### Mean nearest-neighbour distance and density of crystals that contain tin

The rows hold 14 crystals that contain tin. Their mean nearest-neighbour distance and density are calculated values, obtained with PET-MAD-S 1.6 in UPET. The mean atomic mass is not a calculated result. It follows from the formula.

| crystal | structure | mean nearest-neighbour distance (Å) | density (g/cm³) | mean atomic mass (u) |
|---|---|---|---|---|
| Sn2Sb2Te5 | P1 | 2.97 | 6.06 | 124.33 |
| Ge2Sn3 | R-3m | 2.65 | 5.49 | 100.28 |
| CaMg2Sn2S5 | I4/mmm | 2.65 | 3.68 | 48.64 |
| Ag3Sn4 | Amm2 | 2.97 | 8.33 | 114.06 |
| AuPdSn8 | C222 | 2.82 | 8.36 | 125.31 |
| CdCu2SnSe2S2 | Fmm2 | 2.39 | 5.27 | 72.53 |
| Sn2SeS | Pmn2_1 | 2.69 | 5.41 | 87.11 |
| Si3Ge4Sn | I-42m | 2.44 | 4.45 | 61.69 |
| BaSnF6 | P2/m | 2.15 | 4.73 | 46.25 |
| Si5Sn3 | R3m | 2.45 | 4.06 | 62.07 |
| Si2Ge3Sn3 | P3m1 | 2.54 | 4.91 | 78.77 |
| MoSnS4 | Imma | 2.45 | 4.25 | 57.15 |
| La2Au2SnAs | P-6m2 | 2.89 | 9.43 | 144.23 |
| GeSn5C4 | R3m | 2.22 | 6.57 | 71.42 |

Mean atomic mass and mean nearest-neighbour distance go together, as a rule. A higher mean atomic mass mostly comes with a larger mean nearest-neighbour distance. CdCu2SnSe2S2 and CaMg2Sn2S5 go against this. CdCu2SnSe2S2 has the higher mean atomic mass (72.53 u against 48.64 u) but the smaller mean nearest-neighbour distance (2.39 Å against 2.65 Å). GeSn5C4 and MoSnS4 likewise go against the tendency. With 71.42 u, GeSn5C4 has the higher mean atomic mass of the two. MoSnS4 has 57.15 u. Yet the mean nearest-neighbour distance of GeSn5C4, 2.22 Å, is smaller than that of MoSnS4, 2.45 Å.